# Computed values for crystals of space group Imm2: minimum optical phonon frequency, mean nearest-neighbour distance and formation energy

Calculated minimum optical phonon frequency, mean nearest-neighbour distance and formation energy are given for 13 crystals of space group Imm2. The calculations were done with MACE-MPA-0 in MACE 0.3.16. Unlike the other columns, the mean atomic mass is taken from the formula. No calculation is needed for it.

| crystal | min. optical phonon at Γ (cm⁻¹) | mean nearest-neighbour distance (Å) | formation energy (eV/atom) | mean atomic mass (u) |
|---|---|---|---|---|
| BaMnPbSb | 13.84 | 3.10 | -0.276 | 130 |
| Ga2WB2 | 79.53 | 2.02 | 0.253 | 69 |
| YZrFe2Co2 | 115.56 | 2.62 | -0.200 | 68 |
| MnCrSe2 | 79.32 | 2.67 | -0.347 | 66 |
| SrSn6N8 | -38.57 | 2.08 | 0.098 | 61 |
| FeCoNi | 144.98 | 2.50 | 0.005 | 58 |
| Fe3CoNi3 | 64.00 | 2.49 | 0.007 | 58 |
| CoNiOsSi6 | 76.44 | 2.35 | -0.363 | 53 |
| Zn4SnO5 | 48.32 | 2.04 | -1.413 | 46 |
| Mg2CdSnO4 | 47.75 | 2.06 | -1.781 | 43 |
| YScAlN3 | -262.30 | 2.16 | -1.442 | 34 |
| Al3P2N | 158.58 | 2.08 | -0.787 | 26 |
| Al5P3N2 | 113.46 | 2.09 | -0.771 | 26 |

A clear link between formation energy and minimum optical phonon frequency is not seen here. The minimum optical phonon frequency ranges from -262.30 cm⁻¹ for YScAlN3 to 158.58 cm⁻¹ for Al3P2N.

By convention, an imaginary phonon frequency is written here as a negative number. Any structure with such a frequency is taken to be unstable in this form. Whether each of these crystals can actually be made is not shown by such calculations. Some are known only on paper.